For this entry we calculated the substitution energy, distance to the site's neighbours and change in volume per atom of 6 point defects in crystals that contain antimony, using PET-MAD-S 1.6 as implemented in UPET 0.3.1.

| crystal | crystal structure | defect | substitution energy (eV) | mean distance to neighbours (Å) | change in volume (%) |
|---|---|---|---|---|---|
| ThSb2 | Cmme | Pb-doped, +1.5% biaxial strain in the (110) plane, cell of 24 atoms | 1.668 | 3.3215 | 0.40 |
| Rb2SbCl6 | Fm-3m | S-doped, cell of 36 atoms | 1.563 | 2.3136 | 0.55 |
| AlIn2SbAs2 | Imm2 | Pb-doped, cell of 30 atoms | 1.180 | 2.7327 | 1.11 |
| Al2InSb3 | Cm | Ge-doped, cell of 24 atoms | 0.959 | 2.7277 | 0.11 |
| Ga3Sb2As | P3m1 | S-doped, cell of 24 atoms | -0.218 | 2.5511 | -1.72 |
| InAlSb2 | R3m | S-doped, cell of 28 atoms | -0.256 | 2.6141 | -1.87 |

Crystals with a larger change in volume per atom tend to have a higher substitution energy as well, though this is a tendency and not a strict rule. Take Pb-doped AlIn2SbAs2 (change in volume per atom 1.11 %, substitution energy 1.180 eV) and Pb-doped ThSb2 (change in volume per atom 0.40 %, substitution energy 1.668 eV). The first has the larger change in volume per atom, but its substitution energy is lower, which goes against the trend. No crystal in the table has a change in volume per atom above that of Pb-doped AlIn2SbAs2 (1.11 %) or below that of S-doped InAlSb2 (-1.87 %). The defects are neutral, and their energies are for atoms exchanged with the pure elements.